## Crystals of space group P6_3/mmc and their calculated density and volume per atom

Below are the density and volume per atom of 9 crystals of space group P6_3/mmc. They were calculated with r2SCAN. The program was the unnamed code. Mean atomic mass comes directly from the formula. The calculations do not produce it.

```
crystal	mean atomic mass (u)	density (g/cm³)	volume per atom (Å³)
Be	9.01	1.9	7.9
BN	12.41	2.2	9.3
N	14.01	0.9	25.8
AlN	20.49	3.5	9.7
NaF	20.99	2.4	14.7
P	30.97	3.4	15.0
GaN	41.87	6.2	11.2
HfH3	45.38	9.7	7.8
Zr3Si	75.44	6.3	19.9
```

Where the density is higher, the mean atomic mass is usually higher too. Be and N go against this tendency. The density of Be is higher, at 1.9 g/cm³ against 0.9 g/cm³. Yet its mean atomic mass is lower, at 9.01 u against 14.01 u.

Why is N the less dense crystal? Its atoms are heavier than those of Be. But they also occupy more space, with 25.8 Å³ per atom against 7.9 Å³. Density equals mean atomic mass over volume per atom. The larger volume outweighs the larger mass. Among these crystals, the density is highest for HfH3 (9.7 g/cm³). It is lowest for N (0.9 g/cm³).